## Computed minimum direct gaps for crystals that contain tin

The minimum direct gaps given here for 9 crystals that contain tin are results of WC calculations run in Elk 10.4.9. The geometries used here come from an earlier relaxation with PBEsol. The mean atomic mass is not a result of the calculations but follows from the formula.

| crystal | structure | mean atomic mass (u) | minimum direct gap (eV) |
|---|---|---|---|
| TiSnPb2O6 | I4/m | 67.7 | 2.3 |
| SiSnC2 | P-4m2 | 42.7 | 2.0 |
| HfSnO4 | P-4m2 | 60.2 | 2.0 |
| ZrSnO3 | cubic perovskite | 51.6 | 1.7 |
| HfNiSn | half-Heusler | 118.6 | 1.1 |
| ZrPdSn | half-Heusler | 105.5 | 1.0 |
| ZrNiSn | half-Heusler | 89.5 | 0.9 |
| SnO2 | P4_2/mnm | 50.2 | 0.9 |
| SnO2 | rutile | 50.2 | 0.9 |

The minimum direct gap and the mean atomic mass appear unrelated across these crystals.